Here are 13 crystals that contain potassium with their band gaps. The values come from r2SCAN+D4 calculations run in VASP. For the geometries, I used structures that had already been relaxed with PBEsol, a different method. The mean atomic mass is taken from the formula, not from any of the calculations.

| crystal | band gap (eV) | mean atomic mass (u) |
|---|---|---|
| KBa (CsCl type) | 0.0 | 88.21 |
| K3Ba (Fm-3m) | 0.0 | 63.66 |
| KBa3 (Fm-3m) | 0.0 | 112.77 |
| KCu3O2 (R-3m) | 1.6 | 43.62 |
| KBiS2 (R-3m) | 1.8 | 78.05 |
| KLaBrN (R3m) | 2.5 | 67.98 |
| K7NaS4 (P-43m) | 2.8 | 35.41 |
| K2S (antifluorite) | 2.8 | 36.75 |
| K5Na3S4 (P-43m) | 2.8 | 32.73 |
| K3Na5S4 (P-43m) | 2.9 | 30.04 |
| K3SbS3 (R3c) | 2.9 | 47.89 |
| K5BrCl4 (R-3m) | 5.3 | 41.72 |
| KAl2TlF8 (Cmmm) | 5.6 | 37.45 |

There is a general tendency for the band gap to be smaller where the mean atomic mass is higher, with some exceptions. One exception is K5BrCl4 compared with K5Na3S4: the mean atomic mass of K5BrCl4 is higher (41.72 u against 32.73 u), but its band gap is larger, at 5.3 eV against 2.8 eV. Likewise for K3SbS3 and K7NaS4, the mean atomic mass is higher for K3SbS3 (47.89 u, compared with 35.41 u for K7NaS4), and still the band gap of K3SbS3 is larger (2.9 eV, compared with 2.8 eV). The mean band gap is 0.0 eV among the 3 crystals that contain barium and 3.1 eV among the remaining ones.